**Results for crystals that contain nitrogen: minimum direct gaps**

The following table holds calculated values of the minimum direct gaps for 14 crystals that contain nitrogen. The calculations were done with DD-RSH-CAM in VASP 6.6.1. The calculations were done on structures that had previously been relaxed with HSE06. The mean atomic mass is not a result of the calculations but follows directly from the formula.

| crystal | mean atomic mass (u) | minimum direct gap (eV) |
|---|---|---|
| Li4NF (R-3m) | 10 | 2.790 |
| Li6NCl3 (P-3m1) | 16 | 4.436 |
| Li4BrN (R-3m) | 20 | 3.709 |
| Si5SnN8 (Pm) | 27 | 5.687 |
| Li4IN (R-3m) | 28 | 3.433 |
| Li6Br3N (P-3m1) | 30 | 3.993 |
| ZnSiN2 (Pna2_1) | 30 | 5.888 |
| CaNbNO2 (P4mm) | 36 | 4.211 |
| GaN (rock salt) | 42 | 4.313 |
| Li6I3N (P-3m1) | 44 | 3.720 |
| SrNbNO2 (P4mm) | 45 | 4.348 |
| BaNbNO2 (P4mm) | 55 | 4.027 |
| CaHfN2 (P4/nmm) | 62 | 3.118 |
| BaHfN2 (P4/nmm) | 86 | 2.530 |

No clear tendency is found when the minimum direct gap is compared with the mean atomic mass in this set. Of all crystals listed, ZnSiN2 has the largest minimum direct gap, at 5.888 eV, and BaHfN2 the smallest, at 2.530 eV. When one element is exchanged for heavier members of the same group, as in CaNbNO2 4.211 eV, SrNbNO2 4.348 eV, BaNbNO2 4.027 eV, the minimum direct gap does not rise or fall throughout.